For 9 films that contain nitrogen, the table gives the electron affinity and ionisation energy as calculated with PBE in CP2K. The structures used here are those relaxed with LDA.

```
crystal,crystal structure,film,electron affinity (eV),ionisation energy (eV)
Si2GeN4(010),P2_1/m,4.4 Å,5.236,5.94
Ge3N4(0001),P6_3/m,6.1 Å,4.920,6.16
Os2P2NCl(010),Pc,5.6 Å,4.586,4.70
AlGaInN3(001),P2_1,9.8 Å,4.302,6.03
GaInAsN(11-20),R3m,3.7 Å,3.549,5.39
YN(001),–,"12 Å, Y at the surface",3.049,3.16
AlN(10-10),wurtzite,10.7 Å,2.850,5.67
ScGaN2(11-20),R-3m,9.3 Å,2.789,4.00
ScInN2(100),C2/m,6.8 Å,2.563,4.03
```

The ionisation energy and the electron affinity tend to rise together. Compare AlN(10-10) with Os2P2NCl(010): the ionisation energy is 5.67 eV and 4.70 eV, so AlN(10-10) has the higher ionisation energy. The electron affinity of AlN(10-10) (2.850 eV) is nevertheless smaller than that of Os2P2NCl(010) (4.586 eV).